This table collects calculated values of degree of spin polarisation near the Fermi level, volume per atom, net spin moment per atom and density of states near the Fermi level for 8 crystals that contain manganese. The calculations used PBE as implemented in VASP 6.6.1.

```
crystal        structure  degree of spin polarisation (%)  volume per atom (Å³)  net moment per atom (μB)  DOS within 0.2 eV of the Fermi level (states/eV per atom)
MnCoPd3Pt3          Pmm2                             33.1                14.822                       1.0                                                       1.13
MnPtGe          P6_3/mmc                             28.5                15.221                       1.2                                                       0.63
MnFe3B4               Pm                             65.6                 8.059                       0.7                                                       0.61
MnSn2             I4/mcm                             20.4                19.915                       0.8                                                       0.57
NaMnP             P4/nmm                             30.5                16.642                       0.5                                                       0.55
MnAlSn            P4/nmm                             13.1                17.629                       0.7                                                       0.48
MnCdTeSe            P3m1                              1.1                24.401                       1.2                                                       0.28
MnNiSb      half-Heusler                             94.4                17.194                       1.3                                                       0.25
```

Crystals with a higher degree of spin polarisation near the Fermi level tend to have a smaller volume per atom. MnNiSb and MnCoPd3Pt3 form an exception. The degree of spin polarisation near the Fermi level of MnNiSb (94.4 %) is higher than that of MnCoPd3Pt3 (33.1 %). Even so, the volume per atom of MnNiSb (17.194 Å³) is larger than that of MnCoPd3Pt3 (14.822 Å³). At 24.401 Å³, the volume per atom of MnCdTeSe is the largest in the table. At the other end stands MnFe3B4, with 8.059 Å³. PBE tends to overestimate volumes slightly. It therefore tends to underestimate densities slightly.